The following table gives the calculated lattice parameter c, melting point and volume per atom of 6 crystals of space group I-42m that contain selenium. The calculations were carried out with PBEsol in VASP 6.6.1. A machine-learned potential gave a first melting point, which was then corrected to PBEsol.

<table>
<tr><th>crystal</th><th>c (Å)</th><th>melting point (K)</th><th>volume per atom (Å³)</th></tr>
<tr><td>Cu2ZnSnSe4</td><td>11.3253</td><td>784.68</td><td>22.72</td></tr>
<tr><td>CdCu2SnSe4</td><td>11.4040</td><td>743.58</td><td>24.08</td></tr>
<tr><td>Cu2HgSnSe4</td><td>11.4190</td><td>709.48</td><td>24.22</td></tr>
<tr><td>Li2CdSnSe4</td><td>11.7860</td><td>742.82</td><td>25.59</td></tr>
<tr><td>CdAg2SnSe4</td><td>12.1643</td><td>657.28</td><td>27.24</td></tr>
<tr><td>Ag2HgSnSe4</td><td>12.1198</td><td>600.28</td><td>27.40</td></tr>
</table>

The values of the melting point extend from 600.28 K, obtained for Ag2HgSnSe4, up to 784.68 K, obtained for Cu2ZnSnSe4. A tendency is seen for the volume per atom to decrease as the melting point increases: crystals with a higher melting point mostly show a smaller volume per atom.

An exception is provided by Li2CdSnSe4 and Cu2HgSnSe4. The melting point is higher for Li2CdSnSe4, at 742.82 K compared with 709.48 K, yet the volume per atom of Li2CdSnSe4 is larger, at 25.59 Å³ compared with 24.22 Å³. Of the crystals listed, 3 contain copper. Their mean melting point is 745.91 K, against 666.79 K for the others.

Not all of the crystals considered here are necessarily accessible in practice. Calculations of this kind do not decide that question, and some of the crystals exist only on paper.